### Defect formation energy and outward shift of the neighbours of oxygen vacancies

I calculated the defect formation energy and outward shift of the neighbours of 7 oxygen vacancies with PBEsol. The program used was the unnamed code. The results are collected in the table.

```
crystal,crystal structure,defect,defect formation energy (eV),mean outward shift of neighbours (Å)
LiNiP2O7,C2,"O vacancy (site 3 of 4), cell of 32 atoms",1.70,1.0
Ba2CaWO6,I4/m,"O vacancy (6-fold site), cell of 29 atoms",6.05,0.1
KLi4NbO5,P-1,"O vacancy (site 4 of 5), cell of 43 atoms",6.19,0.0
SnO2,Pbcn,"O vacancy, cell of 47 atoms",3.87,-0.1
AlGa3O6,R3,"O vacancy (site 1 of 2), cell of 39 atoms",5.25,-0.1
MgZnO2,P3m1,"O vacancy (next to 1 Mg and 3 Zn), cell of 35 atoms",4.31,-0.1
CdCu2SnO4,P312,"O vacancy (4-fold site), cell of 23 atoms",3.22,-0.3
```

There is no obvious pattern linking the outward shift of the neighbours to the defect formation energy in these data.